Here we collect 10 crystals of space group P-4m2 together with their Debye temperature and bulk modulus. Every value was calculated with LDA, using SIESTA 5.4.2.

| crystal | elastic Debye temperature (K) | bulk modulus (GPa) |
|---|---|---|
| CdCuO2 | 323.9 | 151.77 |
| ZnCdO2 | 269.6 | 138.07 |
| Hg2SeS | 135.4 | 63.28 |
| Al2BiAs | 268.0 | 57.43 |
| Ge3C | 445.2 | 101.43 |
| MgHgSe2 | 163.3 | 54.41 |
| Cu2BrCl | 177.9 | 66.71 |
| ZnCuS2 | 293.0 | 91.59 |
| ZnSnAs2 | 273.0 | 64.70 |
| B2AsN | 950.5 | 211.96 |

The Debye temperature is highest for B2AsN, at 950.5 K, and lowest for Hg2SeS, at 135.4 K. Crystals with a higher Debye temperature mostly have a higher bulk modulus as well.

ZnCuS2 and ZnCdO2 go against the tendency. Although the Debye temperature of ZnCuS2 is higher (293.0 K versus 269.6 K), its bulk modulus is lower than that of ZnCdO2 (91.59 GPa versus 138.07 GPa). With Debye temperatures of 269.6 K and 268.0 K, ZnCdO2 and Al2BiAs are almost alike in this respect, yet the bulk modulus is 138.07 GPa for the one and 57.43 GPa for the other. Splitting the table in two, we find a mean Debye temperature of 497.2 K for the 3 crystals that contain arsenic and of 258.3 K for the rest.